# Defect formation energy and density of states near the Fermi level for a set of silicon vacancies

The defect formation energy and density of states near the Fermi level given here for 11 silicon vacancies are calculated values, obtained with PBEsol in GPAW.

| crystal | crystal structure | defect | defect formation energy (eV) | DOS within 0.4 eV of the Fermi level (states/eV per atom) |
|---|---|---|---|---|
| Si6GeC3 | Cm | Si vacancy (site 6 of 6), cell of 29 atoms | 1.3 | 0.18 |
| Si7Ge | R3 | Si vacancy (site 3 of 3), cell of 31 atoms | 1.5 | 0.19 |
| Si3C | P-4m2 | Si vacancy (next to 2 C), cell of 31 atoms | 0.7 | 0.20 |
| SiC | Imm2 | Si vacancy (site 2 of 3), cell of 29 atoms | 0.3 | 0.13 |
| CoNiSi4 | P4/mmm | Si vacancy, cell of 23 atoms | 2.4 | 0.31 |
| BaSi2 | P6/mmm | Si vacancy, cell of 35 atoms | −0.3 | 0.49 |
| ZrPtSi2 | Pmn2_1 | Si vacancy (next to 4 Pt, 3 Si and 3 Zr), cell of 31 atoms | 0.3 | 0.36 |
| Si3Sn2 | R3m | Si vacancy (site 6 of 6), cell of 29 atoms | 1.6 | 0.20 |
| Si5C | P-6m2 | Si vacancy (site 1 of 5), cell of 35 atoms | 1.6 | 0.22 |
| Co3NiSi8 | Cmmm | Si vacancy (next to 3 Co and 1 Ni), cell of 23 atoms | 2.7 | 0.37 |
| Si2Sn3 | R-3m | Si vacancy (next to 4 Sn), cell of 29 atoms | 0.7 | 0.23 |

Values of defect formation energy extend from −0.3 eV, calculated for the Si vacancy in BaSi2, up to 2.7 eV, calculated for the Si vacancy in Co3NiSi8. No consistent connection is found here between defect formation energy and density of states near the Fermi level.